Computed formation energy and band gap for crystals of space group R32 that contain oxygen

Using r2SCAN in VASP, we calculated the formation energy and band gap of 15 crystals of space group R32 that contain oxygen, and the results are listed below. The mean atomic mass is not a calculated result. It follows directly from the formula.

```
crystal     mean atomic mass (u)  formation energy (eV/atom)  band gap (eV)
KBe2BO3F2                     17                       -3.07          6.983
MgSiO3                        20                       -2.90          6.098
RbBe2BO3F2                    22                       -3.07          6.784
MgZrAl2O6                     27                       -3.30          4.372
MgNbAl2O6                     27                       -2.91          0.000
MgGeO3                        29                       -2.34          3.807
BaSc2TiO6                     37                       -3.35          2.363
MgSnO3                        38                       -2.38          3.073
KNb2CuO6                      38                       -2.41          0.400
LaAl2InO6                     40                       -3.06          2.465
LaYSc2O6                      41                       -3.83          4.549
ScInO3                        42                       -2.84          3.505
CuSnO3                        46                       -1.29          0.000
LaTi2BiO6                     54                       -2.89          0.000
AlAg3O3                       57                       -0.90          0.000
```

On the whole, mean atomic mass and band gap pull in opposite directions here: where the mean atomic mass is higher, the band gap is usually smaller. Counterexample: LaYSc2O6, mean atomic mass 41 u, band gap 4.549 eV, against MgNbAl2O6, mean atomic mass 27 u, band gap 0.000 eV. The mean atomic mass is higher for LaYSc2O6, the band gap larger. Consider the series MgSiO3 6.098 eV, MgGeO3 3.807 eV, MgSnO3 3.073 eV, where one element moves down its group. Each step lowers the band gap.